For 9 point defects in crystals that contain magnesium, we calculated the maximum shift of a host atom and defect formation energy. The calculations used PET-OMat-S and were carried out in UPET.

| crystal | crystal structure | defect | max. shift of a host atom (Å) | defect formation energy (eV) |
|---|---|---|---|---|
| MgZnCd2O4 | Pm | Mg-on-Zn antisite, cell of 32 atoms | 0.027 | -2.4 |
| CaMg2 | P6_3/mmc | Mg vacancy (6-fold site), cell of 35 atoms | 0.047 | 0.8 |
| Mg3Zn3SeS5 | P3m1 | Zn vacancy (next to 4 S), cell of 35 atoms | 0.101 | 3.9 |
| MgAg2 | Cmcm | Ag vacancy, cell of 35 atoms | 0.131 | 0.6 |
| Mg3Sb2 | P-3m1 | Li interstitial, cell of 46 atoms | 0.132 | -0.4 |
| Mg3BN3 | P4/mmm | Mg vacancy (5-fold site), cell of 55 atoms | 0.192 | 2.7 |
| Mg2Zn4Te3S3 | P3m1 | Mg vacancy (site 2 of 2), cell of 35 atoms | 0.193 | 4.0 |
| KNaMg2As2 | P4mm | Mg vacancy, cell of 23 atoms | 0.236 | 2.8 |
| MgAl2C2 | P-3m1 | Al vacancy, cell of 29 atoms | 0.245 | 4.5 |

The maximum shift of a host atom is largest for the Al vacancy in MgAl2C2 (0.245 Å) and smallest for the Mg-on-Zn antisite in MgZnCd2O4 (0.027 Å). As a rule, the maximum shift of a host atom is larger where the defect formation energy is higher. The tendency does not hold for the Mg vacancy in CaMg2 and the Li interstitial in Mg3Sb2. Of the two, the Mg vacancy in CaMg2 has the higher defect formation energy, at 0.8 eV compared with -0.4 eV. But its maximum shift of a host atom of 0.047 Å is smaller than the 0.132 Å of the Li interstitial in Mg3Sb2. The defects are all neutral. Their energies are given for atoms exchanged with the pure elements.